## Calculated band gap and elastic constant C13 of crystals of three elements

The table below lists the band gap and elastic constant C13 of 6 crystals of three elements, all calculated with optB88-vdW in SIESTA.

```
crystal   structure  band gap (eV)  C13 (GPa)
YGaN2          R-3m           1.56      89.00
Sc4GeTe7      P-3m1           0.58      25.78
ZnGeN2         R-3m           0.49      84.89
TaPtSe4       P-3m1           0.00      19.95
LiMgBi       P4/nmm           0.00      20.22
GaInAs2       P-4m2           0.00      39.21
```

Crystals with a larger band gap mostly have a higher elastic constant C13 as well. A case that runs against it is Sc4GeTe7, whose band gap of 0.58 eV exceeds the 0.49 eV of ZnGeN2, while its elastic constant C13 of 25.78 GPa is lower than the value for ZnGeN2, 84.89 GPa. Looking down the elastic constant C13 column, the largest value belongs to YGaN2 (89.00 GPa) and the smallest to TaPtSe4 (19.95 GPa).